# Computed Fermi velocity and lattice parameter a of crystals of space group F-43m

Below are Fermi velocity and lattice parameter a of 9 crystals of space group F-43m. They come from PBEsol calculations run in GPAW 26.7.0.

```
crystal   mean Fermi velocity (×10⁵ m/s)  a (Å)
MgZnAgSb                             9.1   6.82
MgAgHgSn                            10.3   6.96
Co2NiSn                              1.8   5.86
Mn2NiSi                              1.5   5.60
CuAgAuSn                            11.0   6.49
ZrHfAlCu                             2.3   6.57
TaW2Mo                               7.8   6.35
MgInAgSn                             8.8   7.07
Zn2HgSn                             11.4   6.86
```

On the whole, the Fermi velocity follows the lattice parameter a upward. MgInAgSn and CuAgAuSn go against the tendency. The lattice parameter a is larger for MgInAgSn, at 7.07 Å against 6.49 Å. Its Fermi velocity is still lower, at 8.8 ×10⁵ m/s against 11.0 ×10⁵ m/s. The 4 crystals that contain silver have a mean Fermi velocity of 9.8 ×10⁵ m/s. The others average 5.0 ×10⁵ m/s. The calculations say nothing about whether each crystal can be made. Some are only known on paper.